## Results for crystals of four elements: maximum atomic spin moments

The following table gives calculated values for 10 crystals of four elements: the maximum atomic spin moments, obtained with PBE in Quantum ESPRESSO. The structures used here come from an earlier relaxation with PBEsol. The mean atomic mass in the table is fixed by the formula of each crystal, so no calculation is needed for it.

```
crystal	max. spin moment of an atom (μB)	mean atomic mass (u)
TaNb2VO8 (C222)	1.6	45.5
Sr2HfRuO6 (I4/m)	1.1	55.1
Cd2Fe3Co3C2 (P4mm)	1.5	59.3
Rb4MoPbCl12 (R-3m)	1.2	59.5
ZrHfVN3 (Imm2)	1.1	60.4
MnCrNi2As2 (Pmm2)	2.3	62.4
MnCoNi5Pd (Pmm2)	3.0	64.2
BaRu2PbO6 (P4/nbm)	0.8	64.3
TaIr2RuO8 (Cmm2)	0.4	66.2
FeCoNiPt (Pmmm)	2.9	92.1
```

The mean atomic mass does not rise or fall with the maximum atomic spin moment in any consistent manner here. A mean maximum atomic spin moment of 2.7 μB is found for the 3 crystals that contain nickel, against 1.1 μB for the remaining ones. With 3.0 μB, the maximum atomic spin moment of MnCoNi5Pd is the largest in the table. The maximum atomic spin moment of TaIr2RuO8, 0.4 μB, is the smallest.